Computed density of states at the Fermi level and volume per atom in a set of crystals that contain tungsten

The following values of density of states at the Fermi level and volume per atom were obtained by calculation for 7 crystals that contain tungsten. All calculations used PW91 as implemented in SIESTA.

| crystal | DOS at the Fermi level (states/eV per atom) | volume per atom (Å³) |
|---|---|---|
| CuW3 (Fm-3m) | 1.17 | 15.3 |
| AlW3 (Fm-3m) | 0.87 | 15.8 |
| TiAlW (P-6m2) | 0.45 | 16.0 |
| TaW3 (Fm-3m) | 0.43 | 16.6 |
| NbAlW (P-6m2) | 0.68 | 17.0 |
| TaAlW (P-6m2) | 0.62 | 17.0 |
| HfAlW (P-6m2) | 0.41 | 17.9 |

Among these crystals the density of states at the Fermi level is highest for CuW3 (1.17 states/eV per atom) and lowest for HfAlW (0.41 states/eV per atom). In general, the volume per atom is smaller where the density of states at the Fermi level is higher. One departure from this concerns NbAlW and TiAlW. Although the density of states at the Fermi level of NbAlW is higher, at 0.68 states/eV per atom against 0.45 states/eV per atom, its volume per atom is larger, at 17.0 Å³ against 16.0 Å³.